**Maximum shift of a host atom and outward shift of the neighbours of silicon vacancies in crystals that contain germanium**

Given below are maximum shift of a host atom and outward shift of the neighbours of 8 silicon vacancies in crystals that contain germanium, as calculated with LDA using GPAW 26.7.0.

| crystal | crystal structure | defect | max. shift of a host atom (Å) | mean outward shift of neighbours (Å) |
|---|---|---|---|---|
| SiGe3 | C2/m | Si vacancy, +1% biaxial strain in the (11-20) plane, cell of 31 atoms | 0.450 | −0.17 |
| Si5Ge4Sn3 | P3m1 | Si vacancy (site 2 of 5), cell of 35 atoms | 1.995 | −0.47 |
| Si3Ge4Sn | P-43m | Si vacancy, cell of 31 atoms | 0.480 | −0.27 |
| Si2Ge | P3m1 | Si vacancy (site 3 of 8), cell of 47 atoms | 0.692 | −0.28 |
| SiGe4 | C2/m | Si vacancy, cell of 29 atoms | 0.479 | −0.35 |
| Si4Ge3Sn | Pmm2 | Si vacancy (site 1 of 4), cell of 31 atoms | 0.335 | −0.26 |
| SiGe | P3m1 | Si vacancy (site 2 of 6), cell of 47 atoms | 0.367 | −0.18 |
| Si2GeSn | P-4m2 | Si vacancy, +2.4% biaxial strain in the (001) plane, cell of 31 atoms | 0.363 | −0.22 |

Where the outward shift of the neighbours is larger, the maximum shift of a host atom is usually smaller. The trend is not followed by the Si vacancy in SiGe3 and the Si vacancy in Si4Ge3Sn. The outward shift of the neighbours of the Si vacancy in SiGe3 is larger (−0.17 Å, against −0.26 Å for the Si vacancy in Si4Ge3Sn), while the maximum shift of a host atom of the Si vacancy in SiGe3, at 0.450 Å, is larger than the 0.335 Å of the Si vacancy in Si4Ge3Sn. The largest outward shift of the neighbours is found for the Si vacancy in SiGe3 (−0.17 Å), the smallest for the Si vacancy in Si5Ge4Sn3 (−0.47 Å).